### Progress table: substitution energy, maximum gap near the Fermi level and distance to the site's neighbours of point defects in crystals that contain tellurium

This report covers 12 point defects in crystals that contain tellurium. For each of them I calculated the substitution energy, maximum gap near the Fermi level and distance to the site's neighbours with PBE in the unnamed code, and the table gives the values.

| crystal | crystal structure | defect | substitution energy (eV) | max. gap near the Fermi level (eV) | mean distance to neighbours (Å) |
|---|---|---|---|---|---|
| Zn2CdTe3 | P3m1 | Au-doped, cell of 24 atoms | 1.227 | 0.50 | 2.745 |
| Zr2TeSO2 | P2_1 | Br-doped, cell of 24 atoms | 1.217 | 1.55 | 2.757 |
| Sb4Te4SeS | P1 | As-doped, cell of 30 atoms | 0.626 | 0.25 | 2.778 |
| Mg4TeSe3 | R3m | Br-doped, −3% biaxial strain in the (0001) plane, cell of 32 atoms | 1.654 | 1.09 | 2.784 |
| Ga2TeS2 | I4_1md | Pb-doped, cell of 30 atoms | 1.497 | 1.01 | 2.843 |
| Bi4Te3S3 | – | As-doped, sheet, cell of 20 atoms | 1.485 | 0.71 | 2.844 |
| GaInHgTe4 | I-4 | Cd-doped, cell of 35 atoms | 0.584 | 0.62 | 2.855 |
| Zn4Cd2Te3S3 | Cm | I-doped, cell of 36 atoms | 0.634 | 0.47 | 2.911 |
| HgTe | P3_221 | I-doped, cell of 24 atoms | 0.035 | 0.38 | 3.007 |
| CdSnPb4Te6 | P-3m1 | Ag-doped, cell of 36 atoms | 1.196 | 0.62 | 3.106 |
| Cd2TeSe | R3m | I-doped, cell of 28 atoms | 0.668 | 0.23 | 3.129 |
| Bi2Sb2As2Te7Se2 | – | Br-doped, sheet, cell of 30 atoms | -0.211 | 0.31 | 3.251 |

As far as I can see, the maximum gap near the Fermi level tends to follow the substitution energy: where the substitution energy is higher, the maximum gap near the Fermi level is usually larger too. The trend does not hold for I-doped Cd2TeSe and Cd-doped GaInHgTe4. Although the substitution energy of I-doped Cd2TeSe is higher (0.668 eV compared with 0.584 eV), its maximum gap near the Fermi level of 0.23 eV is smaller than the 0.62 eV of Cd-doped GaInHgTe4.

I treat the defects as neutral, with energies for atoms exchanged with the pure elements.